## Point defects in crystals that contain arsenic and their maximum shift of a host atom, defect formation energy and outward shift of the neighbours

I ran PBE calculations in VASP for 8 point defects in crystals that contain arsenic. The table gives their maximum shift of a host atom, defect formation energy and outward shift of the neighbours.

| crystal | crystal structure | defect | max. shift of a host atom (Å) | defect formation energy (eV) | mean outward shift of neighbours (Å) |
|---|---|---|---|---|---|
| In2AsP | P-4m2 | As vacancy, cell of 31 atoms | 0.4 | 2.4 | -0.30 |
| Al4Ga3As7 | R3m | As vacancy (site 1 of 7), cell of 41 atoms | 0.4 | 3.8 | -0.26 |
| Na3Sc3Ag6As4P2 | P321 | As vacancy (next to 6 Ag and 3 Na), cell of 35 atoms | 0.2 | 1.2 | -0.10 |
| Ga5Sb2As3 | Cm | Ga-on-Sb antisite (site 2 of 2), cell of 30 atoms | 0.2 | 1.2 | -0.16 |
| Al8As5P3 | Cm | As-on-Al antisite (site 1 of 8), cell of 32 atoms | 0.2 | 2.3 | 0.14 |
| GaInAs2 | R3m | In-on-Ga antisite, cell of 28 atoms | 0.1 | 0.1 | 0.14 |
| NaCuAs | P6_3/mmc | Cu-on-As antisite, cell of 24 atoms | 0.1 | 1.8 | 0.07 |
| Ag3As | P6_3/mmc | As vacancy, cell of 23 atoms | 0.1 | 0.8 | -0.04 |

Crystals with a larger outward shift of the neighbours mostly have a smaller maximum shift of a host atom. It is a tendency, not a strict rule. Against this, the As-on-Al antisite in Al8As5P3 has a larger outward shift of the neighbours than the As vacancy in Ag3As (0.14 Å against -0.04 Å). Its maximum shift of a host atom, 0.2 Å, is larger than that of the As vacancy in Ag3As, 0.1 Å.

These are neutral defects. The energies are given for atoms exchanged with the pure elements.